This table reports calculated density and volume per atom for 13 crystals that contain cadmium. The calculations used PET-OMAD-S+D3(BJ) in UPET. The mean atomic mass follows from the formula alone and was not calculated.

| crystal | density (g/cm³) | volume per atom (Å³) | mean atomic mass (u) |
|---|---|---|---|
| ZnCdC2O6 (R-3) | 4.854 | 10.189 | 29.78 |
| Mg3CdS4 (Amm2) | 2.795 | 23.291 | 39.20 |
| Zn3CdO4 (P3m1) | 6.167 | 12.539 | 46.57 |
| CdF2 (fluorite) | 6.483 | 12.842 | 50.14 |
| MgCd5S6 (P3m1) | 4.551 | 23.680 | 64.89 |
| Cd5SeS4 (R3m) | 5.184 | 24.644 | 76.93 |
| Cd5Se2S3 (R3m) | 5.364 | 25.266 | 81.62 |
| ZnCd3Se4 (Pm) | 5.790 | 25.756 | 89.81 |
| In2CdSe4 (P-42m) | 5.800 | 26.908 | 93.99 |
| CdSe (R3m) | 5.830 | 27.254 | 95.69 |
| Cd3TeSeS (Pmm2) | 5.724 | 27.846 | 95.98 |
| ZnCdTeSe (P3m1) | 5.893 | 27.076 | 96.09 |
| ZnCdTe2 (P3m1) | 6.015 | 29.885 | 108.25 |

The volume per atom ranges from 10.189 Å³ for ZnCdC2O6 to 29.885 Å³ for ZnCdTe2. A higher mean atomic mass generally goes with a larger volume per atom in this set. The tendency does not hold for Zn3CdO4 relative to Mg3CdS4: with 46.57 u against 39.20 u, Zn3CdO4 has the higher mean atomic mass, but its volume per atom of 12.539 Å³ is smaller than that of Mg3CdS4, 23.291 Å³.